### Computed change in volume per atom and distance to the site's neighbours for point defects in crystals that contain oxygen

The following table contains calculated change in volume per atom and distance to the site's neighbours for 16 point defects in crystals that contain oxygen. The calculations were done with PBEsol in VASP 6.6.1.

```
crystal	crystal structure	defect	change in volume (%)	mean distance to neighbours (Å)
AlGaO3	R32	25% Co	-1.84	1.929
RbKSn2O3	R-3m	12.5% Sb, +1% biaxial strain in the (0001) plane	-0.88	2.006
HfO2	P4_2/nmc	6.25% Si, +3% biaxial strain in the (001) plane	-0.30	1.680
Zn3CdO4	Pm	Ga-doped, cell of 32 atoms	0.29	1.874
Zr3GeO8	Cmmm	Cl-doped, cell of 24 atoms	4.76	2.480
Zr2HfTiO8	I-4	25% Lu	1.70	2.283
NaFeO2	P4_12_12	Mn-doped, cell of 32 atoms	-0.72	1.813
Mg4ZnO5	R-3m	N-doped, cell of 40 atoms	0.33	2.111
Cu5Ag3O4	Cm	20% Pb	7.31	2.443
Ni3TeO6	R3	Ta-doped, cell of 40 atoms	-0.80	2.006
SrBi2O6	P-31m	Cl-doped, cell of 27 atoms	4.50	2.703
Re2MoO9	Cmmm	11.1% F	1.12	1.914
Mg2TiGeO6	R3	Ga-doped, cell of 40 atoms	0.02	2.001
AlCuO2	P6_3/mmc	Se-doped, cell of 32 atoms	4.21	2.398
LaCrO3	R-3c	Sn-doped, cell of 40 atoms	2.98	2.046
RbAgO	I4/mmm	Co-doped, cell of 36 atoms	-0.93	1.750
```

The smallest distance to the site's neighbours in this set is that of HfO2 with 6.25% Si (1.680 Å), and the largest is that of Cl-doped SrBi2O6 (2.703 Å). There is a general tendency for the distance to the site's neighbours to be larger when the change in volume per atom is larger. For HfO2 with 6.25% Si and AlGaO3 with 25% Co, the trend is reversed: HfO2 with 6.25% Si has the larger change in volume per atom of the two (-0.30 % and -1.84 %), but the distance to the site's neighbours of HfO2 with 6.25% Si (1.680 Å) is smaller than that of AlGaO3 with 25% Co (1.929 Å). The comparison of Ga-doped Zn3CdO4 with RbKSn2O3 with 12.5% Sb gives another exception. The change in volume per atom of Ga-doped Zn3CdO4, 0.29 %, is larger than the -0.88 % of RbKSn2O3 with 12.5% Sb, whereas the distance to the site's neighbours of Ga-doped Zn3CdO4, 1.874 Å, is smaller than the 2.006 Å of RbKSn2O3 with 12.5% Sb.